Values of ionisation energy and band gap for films that contain scandium

Calculations with RPBE, performed in VASP, provide the ionisation energy and band gap of the 7 films that contain scandium shown below. The crystal structures were relaxed beforehand with PBEsol.

| crystal | crystal structure | film | ionisation energy (eV) | band gap (eV) |
|---|---|---|---|---|
| Sc2TaNbO8(001) | Immm | 6.8 Å | 6.876 | 3.144 |
| YScO3(100) | C2/m | 11.6 Å | 5.761 | 3.812 |
| ScAgS2(11-20) | R3m | 7.4 Å | 5.540 | 1.739 |
| ScAlO3(11-20) | R3c | 7.6 Å | 6.392 | 3.817 |
| Sc3In2N5(010) | Immm | 6.9 Å | 3.815 | 0.916 |
| ScAlN2(10-10) | R-3m | 5.3 Å | 4.338 | 0.482 |
| ScAlGaN3(010) | Imm2 | 4.3 Å | 4.209 | 1.953 |

As a rule, though with some exceptions, the band gap is larger for crystals whose ionisation energy is higher. Compared with YScO3(100), Sc2TaNbO8(001) has a higher ionisation energy (6.876 eV versus 5.761 eV) but a smaller band gap (3.144 eV versus 3.812 eV), contrary to the general pattern. At 6.876 eV, Sc2TaNbO8(001) has the highest ionisation energy in the table, and Sc3In2N5(010), at 3.815 eV, has the lowest.